### The formation energy, Fermi velocity and mean nearest-neighbour distance of crystals that contain indium

The following table contains the formation energy, Fermi velocity and mean nearest-neighbour distance of 7 crystals that contain indium. None of the values are measured. They were obtained from calculations with PBE in GPAW 26.7.0.

| crystal | structure | formation energy (eV/atom) | mean Fermi velocity (×10⁵ m/s) | mean nearest-neighbour distance (Å) |
|---|---|---|---|---|
| InCuSO | Pmm2 | −0.651 | 2.2 | 2.17 |
| AlInPt | half-Heusler | −0.586 | 10.7 | 2.70 |
| InNiCuPd | F-43m | −0.183 | 6.0 | 2.67 |
| InSb | rock salt | 0.018 | 9.8 | 3.06 |
| InAu2Sn | F-43m | 0.055 | 11.1 | 3.07 |
| AlInBi2 | Pmmm | 0.131 | 9.7 | 3.08 |
| Mg2MnIn | Heusler | 0.164 | 5.3 | 2.96 |

The mean nearest-neighbour distance and the formation energy tend to rise together: most crystals with a larger mean nearest-neighbour distance also have a higher formation energy. The comparison of InAu2Sn with Mg2MnIn runs against this pattern. Although InAu2Sn has a larger mean nearest-neighbour distance (3.07 Å versus 2.96 Å), its formation energy of 0.055 eV/atom is lower than that of Mg2MnIn (0.164 eV/atom). Little separates AlInPt and InNiCuPd in mean nearest-neighbour distance (2.70 Å and 2.67 Å), but their formation energy clearly differs, at −0.586 eV/atom and −0.183 eV/atom respectively. Of all the entries, InCuSO shows the lowest formation energy and Mg2MnIn the highest, with values of −0.651 eV/atom and 0.164 eV/atom respectively.